This table lists the density and band gap of 8 crystals that contain oxygen, calculated with optB88-vdW in CP2K.

| crystal | density (g/cm³) | band gap (eV) |
|---|---|---|
| SiO2 (I-42d) | 2.321 | 6.558 |
| Ba2ZrO4 (I4/mmm) | 5.856 | 3.141 |
| SeO2 (P4_12_12) | 4.191 | 2.597 |
| Hf3TiO8 (Immm) | 8.205 | 2.470 |
| TiO2 (I4_1/amd) | 3.808 | 2.018 |
| HfSn3O6 (P4/mmm) | 7.438 | 1.919 |
| PtSO (P4/nmm) | 10.215 | 0.000 |
| WMoO6 (Amm2) | 6.114 | 0.000 |

In most cases, the crystals with a higher density show a smaller band gap. Not every pair fits. The density of Ba2ZrO4 is higher than that of TiO2 (5.856 g/cm³ against 3.808 g/cm³), and still the band gap of Ba2ZrO4 is larger (3.141 eV against 2.018 eV).